Calculated electron affinity and minimum direct gap for films that contain tellurium

The values of electron affinity and minimum direct gap shown here for 12 films that contain tellurium come from PBEsol calculations carried out in GPAW. The geometries used here come from an earlier relaxation with LDA.

```
crystal          crystal structure                     film  electron affinity (eV)  minimum direct gap (eV)
ZnHg2Te2S(010)                   –   13 Å, S at the surface                   4.781                    0.305
ZnHg2Te2Se(010)                  –  13 Å, Se at the surface                   4.510                    0.503
Cd2TeSe(11-20)                P3m1                   11.0 Å                   4.110                    1.307
ZnHg2Te3(010)                    –  13 Å, Te at the surface                   4.107                    0.724
ZnCd2Te2Se(010)               Imm2                   10.9 Å                   4.013                    1.116
Cd2TeS(11-20)                 P3m1                    8.6 Å                   3.980                    1.583
Cs2TeCl6(111)                Fm-3m                   17.4 Å                   3.752                    2.465
InCuTe2(110)                 I-42d                    8.7 Å                   3.686                    0.857
Sb4Te3S3(010)                 C2/m                    4.1 Å                   3.343                    1.321
CdTe(110)              zinc blende                    4.5 Å                   3.322                    2.000
CdPbTeSe(11-20)                R3m                    6.4 Å                   3.239                    1.831
YBiTeO2(100)                  I4mm                    3.9 Å                   2.752                    1.747
```

A larger minimum direct gap tends to go with a smaller electron affinity, although not in every case. One exception is Cs2TeCl6(111) against YBiTeO2(100): Cs2TeCl6(111) has the larger minimum direct gap (2.465 eV against 1.747 eV), yet its electron affinity is larger, at 3.752 eV compared with 2.752 eV.

Cd2TeSe(11-20) and InCuTe2(110) go against the tendency as well. With 1.307 eV, Cd2TeSe(11-20) has the larger minimum direct gap (the figure for InCuTe2(110) is 0.857 eV), but at 4.110 eV its electron affinity is larger than that of InCuTe2(110), 3.686 eV. Of all the entries, ZnHg2Te2S(010) comes out with the largest electron affinity (4.781 eV) and YBiTeO2(100) with the smallest electron affinity (2.752 eV).